Calculated minimum direct gaps for crystals of space group P-4m2 that contain oxygen

We ran r2SCAN+rVV10 calculations in VASP 6.6.1 for 8 crystals of space group P-4m2 that contain oxygen, and the table gives their minimum direct gaps. Before these calculations, the structures were relaxed with PBE. The mean atomic mass is not a result of the calculations. It follows directly from the formula.

\begin{tabular}{lrr}
\hline
crystal & minimum direct gap (eV) & mean atomic mass (u) \\
\hline
ZrHfO4 & 4.851 & 55.62 \\
HfTiO4 & 2.762 & 48.39 \\
ZrHfTi2O8 & 2.732 & 41.12 \\
Hf3TiO8 & 2.651 & 59.28 \\
NbAlO4 & 2.560 & 30.65 \\
ScNbO4 & 2.518 & 33.64 \\
LaNbO4 & 2.408 & 49.30 \\
HfSnO4 & 2.370 & 60.20 \\
\hline
\end{tabular}

The largest minimum direct gap in the table belongs to ZrHfO4, at 4.851 eV. At the other end is HfSnO4, with 2.370 eV. Sorting the crystals by mean atomic mass leaves the minimum direct gaps without a clear trend.